Mean nearest-neighbour distance, minimum optical phonon frequency and maximum zone-centre phonon frequency without LO shift were calculated for 18 crystals of space group I4/mmm with PET-OMat-S in UPET and are collected below.

| crystal | mean nearest-neighbour distance (Å) | min. optical phonon at Γ (cm⁻¹) | max. phonon at Γ, no LO shift (cm⁻¹) |
|---|---|---|---|
| Hg5Te4S | 2.89 | −55.16 | 153.32 |
| LaMg2Zn2 | 2.83 | 88.93 | 263.11 |
| YPt2Sn2 | 2.82 | −50.63 | 213.07 |
| Cu3Pb | 2.78 | 74.75 | 160.67 |
| AlAu2 | 2.75 | 76.32 | 182.24 |
| BaCu2As2 | 2.67 | −25.53 | 186.57 |
| SrVP2 | 2.65 | −364.23 | 390.02 |
| PtRu4 | 2.63 | 91.69 | 234.27 |
| ThRu2Si2 | 2.57 | 103.48 | 378.87 |
| Ni2Cu2Ir | 2.51 | 83.76 | 268.60 |
| Sr2Ti2Sb2OF2 | 2.44 | 67.59 | 474.13 |
| NiPd2Si6 | 2.44 | 64.27 | 345.10 |
| CoNi4Si10 | 2.33 | 80.93 | 393.61 |
| In2CoF4 | 2.30 | −58.77 | 381.44 |
| Zr7HfN8 | 2.28 | 120.31 | 475.30 |
| ZrHf4N5 | 2.26 | 82.18 | 514.82 |
| Fe2NiO3 | 2.14 | 131.62 | 458.60 |
| YAl4N5 | 1.98 | −165.45 | 805.66 |

Range of mean nearest-neighbour distance: from 1.98 Å for YAl4N5 to 2.89 Å for Hg5Te4S. In most rows a higher maximum zone-centre phonon frequency without LO shift goes with a smaller mean nearest-neighbour distance. LaMg2Zn2 vs AlAu2: the maximum zone-centre phonon frequency without LO shift of LaMg2Zn2 is higher (263.11 cm⁻¹ vs 182.24 cm⁻¹), its mean nearest-neighbour distance larger (2.83 Å vs 2.75 Å). Contrary to the trend. SrVP2 and Ni2Cu2Ir also go against the trend: SrVP2 has the higher maximum zone-centre phonon frequency without LO shift (390.02 cm⁻¹ vs. 268.60 cm⁻¹), but its mean nearest-neighbour distance is larger (2.65 Å vs. 2.51 Å).

Where the phonon table shows a negative frequency, the frequency is imaginary, and the structure is not stable in the form listed.